The table lists the band gaps of 13 crystals of space group C2/c, calculated with PBE in SIESTA. No calculation enters the mean atomic mass, which the formula alone fixes.

```
crystal    band gap (eV)  mean atomic mass (u)
MgZn2              0.000                 51.69
Li5HfP3            0.994                 34.01
Sr2InPd2           0.000                100.58
Na3Bi2             0.000                 97.39
Zn3P2O8            3.505                 29.70
ScTaO4             3.692                 48.32
Li6Hf2O7           4.465                 34.04
LiTaO3             4.133                 47.18
K3Bi2              0.000                107.05
Ni5Ge3             0.000                 63.92
ZrMo2O8            2.719                 37.37
Bi2Se3O10          3.176                 54.32
YNbO4              3.591                 40.97
```

Li5HfP3 and Li6Hf2O7 have nearly the same mean atomic mass, 34.01 u and 34.04 u, but clearly different band gaps: 0.994 eV and 4.465 eV. In most pairs, the crystal with the higher mean atomic mass has the smaller band gap. The tendency fails for ScTaO4 and Li5HfP3. Although ScTaO4 has the higher mean atomic mass, 48.32 u against 34.01 u, its band gap of 3.692 eV is larger than the 0.994 eV of Li5HfP3. A mean band gap of 3.612 eV holds for the 7 crystals that contain oxygen. The remaining ones average 0.166 eV.